For 8 crystals that contain carbon, formation energy, minimum direct gap and mean nearest-neighbour distance were calculated with VASP 6.6.1 at the optB88-vdW level, and the results are collected below.

| crystal | structure | formation energy (eV/atom) | minimum direct gap (eV) | mean nearest-neighbour distance (Å) |
|---|---|---|---|---|
| Te2C | rutile | 1.12 | 1.4 | 1.93 |
| GeC5 | P3m1 | 0.79 | 2.4 | 1.60 |
| Se2C | rutile | 0.70 | 2.1 | 1.71 |
| Se2C | Pbcn | 0.69 | 2.0 | 1.71 |
| SiC5 | P3m1 | 0.38 | 3.4 | 1.59 |
| CS2 | rutile | 0.14 | 2.7 | 1.55 |
| HfC | zinc blende | −0.46 | 0.3 | 2.18 |
| CO2 | rutile | −1.43 | 6.9 | 1.17 |

For mean nearest-neighbour distance, the range runs from 1.17 Å for CO2 up to 2.18 Å for HfC. Looking across the table, minimum direct gap tends to fall as mean nearest-neighbour distance rises, although the trend is not strict. For SiC5 and CS2, things go the other way: SiC5 leads in mean nearest-neighbour distance with 1.59 Å against 1.55 Å, but its minimum direct gap is larger, at 3.4 eV compared with 2.7 eV.